**Calculated band gaps of crystals that contain yttrium**

Calculated values of band gaps follow for 8 crystals that contain yttrium. Method: DD-r2SCANH. Program: VASP 6.6.1. Geometries come from an earlier relaxation with r2SCAN. The mean atomic mass comes from the formula, not from the calculations.

| crystal | structure | band gap (eV) | mean atomic mass (u) |
|---|---|---|---|
| Y2ScAu3O6 | C2/m | 3.97 | 76 |
| LaYSc3BiO9 | Cm | 4.88 | 48 |
| Y2O3 | P-3m1 | 6.79 | 45 |
| YSc2InN4 | Cmmm | 1.78 | 44 |
| Y2ScCu3O6 | C2/m | 4.34 | 42 |
| YVO4 | I4_1/a | 5.14 | 34 |
| Na3Y2ScO6 | C2/m | 7.60 | 32 |
| Y2Si2O7 | C2/m | 8.31 | 31 |

Y2Si2O7 has the largest band gap in the table, at 8.31 eV, and YSc2InN4 the smallest, at 1.78 eV. On the whole, the band gap is smaller where the mean atomic mass is higher.

LaYSc3BiO9 and YSc2InN4 are an exception. The mean atomic mass of LaYSc3BiO9, 48 u, exceeds that of YSc2InN4, 44 u, yet the band gap of LaYSc3BiO9 is larger: 4.88 eV against 1.78 eV. Among the crystals, the 5 that contain scandium average 4.51 eV in band gap. The others average 6.75 eV.